The following table holds 13 point defects in crystals that contain cadmium together with their distance to the site's neighbours and change in volume per atom, all calculated by me with r2SCAN in the unnamed code.

```
crystal      crystal structure                      defect  mean distance to neighbours (Å)  change in volume (%)
Zn5CdO6                   P3m1                     4.17% P                             2.23                  2.38
CdS                   wurtzite  Fe-doped, cell of 36 atoms                             2.36                 -1.37
CdPtF6                     R-3  In-doped, cell of 32 atoms                             2.10                  0.69
ZnCd3Hg2Te6               P3m1                      25% In                             2.92                  1.58
MgZnCd2S4                 P3m1   B-doped, cell of 32 atoms                             1.97                  1.63
ZnCd5SeS5                 P3m1  In-doped, cell of 48 atoms                             2.57                  0.71
Cd8Au5                   I-43m  Ga-doped, cell of 26 atoms                             3.10                  0.94
CdHg3Te4                  Pmm2  Li-doped, cell of 32 atoms                             2.74                 -1.52
CdHg2Te2Se                P3m1   N-doped, cell of 24 atoms                             2.21                 -5.20
CdHg2Te3                  P3m1  Br-doped, cell of 24 atoms                             3.08                  1.52
Zn2Cd2HgS5                 R3m  Ga-doped, cell of 40 atoms                             2.41                  1.12
ZnCd2S3                   Imm2   I-doped, cell of 30 atoms                             2.93                  4.40
CdSbS2Br                  C2/m  Na-doped, cell of 30 atoms                             2.85                 -0.26
```

In this table Ga-doped Cd8Au5 has the largest distance to the site's neighbours, 3.10 Å, and B-doped MgZnCd2S4 the smallest, 1.97 Å. Knowing the change in volume per atom of a crystal in this table tells me little about its distance to the site's neighbours.